Computed effective electron masses for crystals that contain zinc

For 13 crystals that contain zinc I computed the effective electron masses with LAK. The calculations were carried out in VASP 6.6.1, and the table summarizes the results. Before these calculations, I had relaxed all structures with r2SCAN. The mean atomic mass column requires no calculation, as it is determined by the formula of each crystal.

```
crystal	structure	mean atomic mass (u)	electron mass (mₑ)
Mg3ZnO4	Pm-3m	25	0.311
Mg3Zn5O8	Pm	33	0.290
Mg3ZnS4	C2/m	33	0.366
Mg3ZnCl8	P1	35	0.455
ZnGe2O5	P-1	36	0.285
MgZn4O5	I-4m2	37	0.253
MgZn3Cl8	P1	42	0.448
Zn3CdO4	Cm	47	0.170
ZnCdSn4O10	Amm2	51	0.237
ZnIn2S4	Aem2	60	0.247
MgZnSe2	Cm	62	0.197
Zn2CdSe3	Cmc2_1	80	0.142
Zn4HgTe5	I-4	110	0.102
```

Crystals with a higher mean atomic mass tend to have a smaller effective electron mass, although the trend is not strict. I find a departure from this tendency in Mg3ZnCl8 and Mg3ZnO4. The mean atomic mass is 35 u for Mg3ZnCl8 and 25 u for Mg3ZnO4, so it is higher for Mg3ZnCl8, yet the effective electron mass of Mg3ZnCl8, 0.455 mₑ, is larger than the 0.311 mₑ of Mg3ZnO4. A further exception is found for MgZn3Cl8 and Mg3Zn5O8: MgZn3Cl8 has the higher mean atomic mass (42 u against 33 u), yet its effective electron mass of 0.448 mₑ is larger than the 0.290 mₑ of Mg3Zn5O8. The mean effective electron mass is 0.331 mₑ among the 7 crystals that contain magnesium and 0.197 mₑ among those that do not. The calculated effective electron mass is smallest for Zn4HgTe5, with 0.102 mₑ, and largest for Mg3ZnCl8, with 0.455 mₑ.